Calculated formation energy, Poisson's ratio and transverse speed of sound of crystals that contain silicon

This section reports formation energy, Poisson's ratio and transverse speed of sound of 9 crystals that contain silicon, computed with MACE-MPA-0 in MACE 0.3.16.

| crystal | formation energy (eV/atom) | Poisson's ratio | transverse speed of sound (km/s) |
|---|---|---|---|
| SiSn (zinc blende) | 0.1432 | 0.33 | 2.4 |
| LiTbSi (half-Heusler) | -0.3178 | 0.25 | 2.8 |
| ZrHf2Si2GeN8 (C2) | -1.0620 | 0.32 | 3.1 |
| NiRuSi4 (C2/m) | -0.3919 | 0.39 | 2.8 |
| ZrNbSiC (R3m) | -0.5982 | 0.32 | 3.2 |
| NbWSi2 (Pmc2_1) | -0.2393 | 0.35 | 2.8 |
| HfSiGe2O8 (P-1) | -2.4385 | 0.25 | 4.4 |
| Mg4SiPbO8 (F-43m) | -2.4437 | 0.29 | 3.8 |
| Mg2SiSnP4 (I-4) | -0.3935 | 0.34 | 3.2 |

In general, the transverse speed of sound is lower where the formation energy is higher. The relation is a tendency, not a rule. A counterexample is Mg2SiSnP4 against ZrHf2Si2GeN8: its formation energy is higher (-0.3935 eV/atom against -1.0620 eV/atom), but its transverse speed of sound of 3.2 km/s is higher than the 3.1 km/s of ZrHf2Si2GeN8. At the upper end of the formation energy range is SiSn with 0.1432 eV/atom. At the lower end is Mg4SiPbO8 with -2.4437 eV/atom.